Below are the minimum direct gap and mean nearest-neighbour distance of 9 crystals that contain beryllium. The calculations used PBE as implemented in Quantum ESPRESSO 7.5.

| crystal | structure | minimum direct gap (eV) | mean nearest-neighbour distance (Å) |
|---|---|---|---|
| Be3Cd4Te6Se | R3m | 0.72 | 2.585 |
| Be2Cd2Te3Se | R3m | 0.81 | 2.482 |
| LiBeBi | P6_3/mmc | 1.31 | 2.690 |
| Zn4BeTe5 | I-4m2 | 1.44 | 2.617 |
| La2BeAs2Te | P-6m2 | 1.52 | 2.594 |
| Be3CdS4 | P3m1 | 1.96 | 2.148 |
| BeTe | wurtzite | 2.72 | 2.450 |
| BeSO4 | F-43m | 6.10 | 1.497 |
| BeF2 | rutile | 8.70 | 1.701 |

The minimum direct gap ranges from 0.72 eV for Be3Cd4Te6Se to 8.70 eV for BeF2. Compared pair by pair, the crystal whose mean nearest-neighbour distance is larger usually has the smaller minimum direct gap. LiBeBi and Be3Cd4Te6Se go against this tendency. LiBeBi has the larger mean nearest-neighbour distance (2.690 Å against 2.585 Å), yet its minimum direct gap is larger: 1.31 eV against 0.72 eV. The mean minimum direct gap is 1.44 eV among the 5 crystals that contain tellurium and 4.52 eV among the rest.

Calculations of this kind do not show whether all of these crystals can be made. Some of them exist only on paper.